For 11 crystals of three elements, the densities of states near the Fermi level were calculated with LDA using GPAW. The results are given in the table below. Before the properties were calculated, each structure had been relaxed at the PBEsol level. The mean atomic mass was not calculated but followed directly from the formula of each crystal.

| crystal | structure | DOS within 0.2 eV of the Fermi level (states/eV per atom) | mean atomic mass (u) |
|---|---|---|---|
| ScVZn2 | P4/mmm | 1.067 | 56.7 |
| BaPd2As2 | P4/mmm | 0.483 | 100.0 |
| SiGeC | Imm2 | 0.101 | 37.6 |
| CoNi2Si6 | P-3m1 | 0.177 | 38.3 |
| CeCo2Si2 | I4/mmm | 1.396 | 62.8 |
| NbSiC2 | R3m | 0.464 | 36.3 |
| HfGa2Co2 | I4/mmm | 0.543 | 87.2 |
| FeNiMo | P3m1 | 1.281 | 70.2 |
| WMoC2 | P6_3/mmc | 0.288 | 76.0 |
| Co4NiRh | P3m1 | 1.351 | 66.2 |
| NaVS2 | R3m | 1.099 | 34.5 |

Of the crystals in the table, CeCo2Si2 had the highest density of states near the Fermi level (1.396 states/eV per atom) and SiGeC the lowest density of states near the Fermi level (0.101 states/eV per atom). The density of states near the Fermi level and the mean atomic mass did not show any consistent trend with respect to each other in this set.